Crystals of space group P4/mmm and their Fermi velocity and density of states near the Fermi level

This table holds calculated values for 12 crystals of space group P4/mmm. It gives their Fermi velocity and density of states near the Fermi level. LDA (VWN) in FLEUR was used. The crystal structures were relaxed beforehand with a different method, r2SCAN. The calculations do not give the mean atomic mass. The formula does.

<table>
<tr><th>crystal</th><th>mean Fermi velocity (×10⁵ m/s)</th><th>mean atomic mass (u)</th><th>DOS within 0.2 eV of the Fermi level (states/eV per atom)</th></tr>
<tr><td>ReW3</td><td>5.5</td><td>184.43</td><td>0.7</td></tr>
<tr><td>HgCdTe2</td><td>6.6</td><td>142.05</td><td>0.5</td></tr>
<tr><td>ReMo3</td><td>5.3</td><td>118.52</td><td>0.9</td></tr>
<tr><td>HgCdSe2</td><td>5.9</td><td>117.74</td><td>0.4</td></tr>
<tr><td>TiTaRu2</td><td>2.9</td><td>107.74</td><td>0.8</td></tr>
<tr><td>V3Re</td><td>4.0</td><td>84.76</td><td>1.1</td></tr>
<tr><td>NiRu</td><td>3.8</td><td>79.88</td><td>1.4</td></tr>
<tr><td>HfNbCN</td><td>7.8</td><td>74.35</td><td>0.4</td></tr>
<tr><td>TiAlRu2</td><td>3.8</td><td>69.25</td><td>0.6</td></tr>
<tr><td>ZrNbCN</td><td>7.6</td><td>52.54</td><td>0.4</td></tr>
<tr><td>AlNi</td><td>7.1</td><td>42.84</td><td>0.4</td></tr>
<tr><td>TiNbCN</td><td>7.1</td><td>41.70</td><td>0.4</td></tr>
</table>

Among the crystals, 3 contain niobium. On average, their density of states near the Fermi level is 0.4 states/eV per atom. The remaining crystals average 0.8 states/eV per atom. Crystals with a higher density of states near the Fermi level mostly have a lower Fermi velocity. Compare ReMo3 and TiAlRu2. ReMo3 has a higher density of states near the Fermi level, 0.9 states/eV per atom against 0.6 states/eV per atom. Yet its Fermi velocity is higher, 5.3 ×10⁵ m/s against 3.8 ×10⁵ m/s. These calculations do not show whether all of these crystals can be made. Some exist only on paper.